The table lists the mean nearest-neighbour distance and density of 19 crystals that contain titanium, calculated with PET-OMAD-S in UPET. The mean atomic mass in the table is determined by the composition alone and is not an output of the calculations.

```
crystal     structure  mean nearest-neighbour distance (Å)  mean atomic mass (u)  density (g/cm³)
Li2TiMoO6          R3                               1.8571                    25              4.2
TiTaN2            P-6                               2.0300                    64              9.9
ZrTiPb2O6        I4mm                               2.0485                    65              8.1
Ti2NClF2         Pmmm                               2.0672                    31              3.8
Ba2SrTi3O9       P4mm                               2.0760                    43              5.8
ZrTi2N3        I4/mmm                               2.0875                    38              6.2
Ti4CN3           R-3m                               2.1041                    31              5.4
TiWN2            R-3m                               2.1158                    65             11.2
HfTiC2           C2/m                               2.1962                    63              9.3
NaTi2PC          P4mm                               2.2380                    32              2.9
ZrTiC2         P4/mmm                               2.2445                    41              5.9
TiMn2        P6_3/mmc                               2.4398                    53              7.2
ZrTi6PtSi8         Pm                               2.4817                    50              5.6
Ti3NbSi8         Pmm2                               2.4926                    38              4.5
TiAl2Ru3        P-3m1                               2.5850                    68              8.3
TiSn3Te4S4       C2/m                               2.6200                    87              5.4
TiAl5            R-3c                               2.7550                    30              3.2
TiAlAg2          P4mm                               2.7797                    73              7.5
Ti2TaNbAl4     I4/mmm                               2.8029                    60              6.2
```

In general, the density is higher where the mean atomic mass is higher. TiSn3Te4S4 and TiMn2 do not follow this trend. TiSn3Te4S4 has the higher mean atomic mass (87 u against 53 u), but its density is lower (5.4 g/cm³ against 7.2 g/cm³). The lower density of TiSn3Te4S4 relative to TiMn2 despite its heavier atoms is explained by the volume per atom: 26.73 Å³ for TiSn3Te4S4 and 12.17 Å³ for TiMn2. The density ranges from 2.9 g/cm³ for NaTi2PC to 11.2 g/cm³ for TiWN2.